Values of density and volume per atom in crystals that contain oxygen

The density and volume per atom in this table rest on calculations with PBE in VASP and cover 9 crystals that contain oxygen. The mean atomic mass does not come from the calculations. It follows from the formula.

<table>
<tr><th>crystal</th><th>structure</th><th>density (g/cm³)</th><th>volume per atom (Å³)</th><th>mean atomic mass (u)</th></tr>
<tr><td>SnO2</td><td>P4_2/mnm</td><td>6.6</td><td>12.6</td><td>50.2</td></tr>
<tr><td>SnO2</td><td>cubic Laves</td><td>6.5</td><td>12.9</td><td>50.2</td></tr>
<tr><td>Cd3SO2</td><td>Pm</td><td>6.2</td><td>17.8</td><td>66.9</td></tr>
<tr><td>Na2Nb2O</td><td>P4/mmm</td><td>4.3</td><td>19.1</td><td>49.6</td></tr>
<tr><td>ScSi2O3</td><td>P6/mmm</td><td>3.5</td><td>11.8</td><td>24.9</td></tr>
<tr><td>MgO</td><td>R-3m</td><td>3.5</td><td>9.6</td><td>20.2</td></tr>
<tr><td>Li2TiO2</td><td>Immm</td><td>2.9</td><td>10.6</td><td>18.7</td></tr>
<tr><td>Ca2Al2O3</td><td>P1</td><td>2.9</td><td>15.1</td><td>26.0</td></tr>
<tr><td>Li2AlO2</td><td>P-3m1</td><td>2.3</td><td>10.4</td><td>14.6</td></tr>
</table>

At 6.6 g/cm³, the density of SnO2 (P4_2/mnm) is the highest in the table. The lowest density belongs to Li2AlO2, with 2.3 g/cm³. The table shows a tendency for the density to be higher when the mean atomic mass is higher. One exception involves Ca2Al2O3 and MgO. The mean atomic mass of Ca2Al2O3 (26.0 u) exceeds that of MgO (20.2 u), while its density (2.9 g/cm³) is lower than that of MgO (3.5 g/cm³). More room per atom makes Ca2Al2O3 less dense than MgO: the volume per atom is 15.1 Å³ for Ca2Al2O3 and 9.6 Å³ for MgO, which more than offsets the heavier atoms of Ca2Al2O3. A similar mean atomic mass does not mean a similar density: SnO2 (cubic Laves) has 50.2 u and 6.5 g/cm³, Na2Nb2O has 49.6 u and 4.3 g/cm³.